# Crystals of space group I-42d that contain sulfur compared by mean nearest-neighbour distance, formation energy and lattice parameter c

Using UPET and the PET-OMat-S method, we computed the mean nearest-neighbour distance, formation energy and lattice parameter c for 17 crystals of space group I-42d that contain sulfur, and the table gathers them in one place.

```
crystal,mean nearest-neighbour distance (Å),formation energy (eV/atom),c (Å)
SiS2,2.152,-0.6388,8.656
CrS2,2.182,-0.3515,9.555
AlCuS2,2.289,-0.8201,10.519
LiAlS2,2.318,-1.2968,10.304
LiGaS2,2.340,-1.0377,10.424
CuInS2,2.373,-0.4950,11.193
AgGaS2,2.378,-0.5179,10.590
Zn2SeS,2.396,-0.7598,11.171
Ga2SiS,2.417,-0.2661,11.384
SnS2,2.432,-0.3295,9.813
LiInS2,2.465,-0.9582,11.270
MgHgS2,2.499,-0.7665,11.745
Mg2SeS,2.504,-1.3315,11.667
InAgS2,2.524,-0.4472,11.442
LiYS2,2.536,-1.6770,12.213
NaInS2,2.568,-0.8839,10.727
Hg2SeS,2.632,-0.1561,12.257
```

The lattice parameter c ranges from 8.656 Å for SiS2 up to 12.257 Å for Hg2SeS. There is a general tendency in the table for a larger mean nearest-neighbour distance to go along with a larger lattice parameter c. One exception is SnS2. Its mean nearest-neighbour distance of 2.432 Å is larger than the 2.373 Å of CuInS2, but its lattice parameter c, at 9.813 Å, is smaller than that of CuInS2, at 11.193 Å.